**Calculated electron affinity, ionisation energy and minimum direct gap for films that contain zinc**

Each row is one of 8 films that contain zinc. The columns hold the electron affinity, ionisation energy and minimum direct gap. We calculated them in GPAW with HSE06@PBE. The crystal structures were relaxed beforehand with a different method, PBE.

```
crystal           crystal structure    film  electron affinity (eV)  ionisation energy (eV)  minimum direct gap (eV)
ZnBeTeS(11-20)                  R3m   7.8 Å                   3.031                   5.796                      2.9
ZnBeSe2(11-20)                 P3m1   5.8 Å                   3.245                   6.644                      3.7
ZnTe(10-10)                wurtzite  11.3 Å                   3.302                   5.698                      2.4
Zn3Te2S(010)                     Cm   6.3 Å                   3.408                   5.794                      2.4
ZnCd2SeS2(010)                 Imm2   4.1 Å                   3.460                   6.197                      2.7
Zn3Be3Se2S4(010)                 Cm   5.6 Å                   3.577                   6.914                      3.3
ZnSb(100)                      Pbca   9.4 Å                   3.788                   5.092                      1.4
Zn3HgS4(010)                     Cm   7.9 Å                   3.875                   6.800                      2.9
```

Zn3HgS4(010) has the largest electron affinity in the table, at 3.875 eV. ZnBeTeS(11-20) has the smallest electron affinity, at 3.031 eV. Knowing the electron affinity of a crystal in this table does not tell you much about its minimum direct gap. The 3 crystals that contain tellurium have a mean electron affinity of 3.247 eV. For the others the mean is 3.589 eV.